Films that contain lithium and their minimum direct gap, ionisation energy and electron affinity

The minimum direct gap, ionisation energy and electron affinity of 7 films that contain lithium are given below. Each value is a calculated result. The calculations used vdW-DF-C09 in SIESTA. All structures had been relaxed with PBEsol before this step.

| crystal | crystal structure | film | minimum direct gap (eV) | ionisation energy (eV) | electron affinity (eV) |
|---|---|---|---|---|---|
| Li6SbAs(10-10) | R-3m | 6.5 Å | 0.6 | 3.2 | 2.61 |
| RbLiSe(100) | P4/nmm | 11.4 Å | 2.2 | 3.8 | 1.63 |
| Li4TaAlO6(010) | Amm2 | 5.2 Å | 3.2 | 5.2 | 2.10 |
| Li3Al2GaO6(010) | C2/m | 8.5 Å | 3.4 | 6.1 | 2.72 |
| LiIO3(10-10) | P6_3 | 4.7 Å | 4.4 | 6.2 | 1.87 |
| LiHC2O2(010) | P-1 | 14.1 Å | 3.0 | 6.2 | 3.27 |
| LiTaO3(11-20) | R3c | 10.3 Å | 3.4 | 6.8 | 3.42 |

The minimum direct gap ranges from 0.6 eV to 4.4 eV. The low end is Li6SbAs(10-10). The high end is LiIO3(10-10). The minimum direct gap mostly grows with the ionisation energy. A few crystals may break this pattern. Compare LiHC2O2(010) with Li3Al2GaO6(010). The ionisation energy is higher for LiHC2O2(010), at 6.2 eV against 6.1 eV. The minimum direct gap of LiHC2O2(010), 3.0 eV, is nevertheless smaller than that of Li3Al2GaO6(010), 3.4 eV.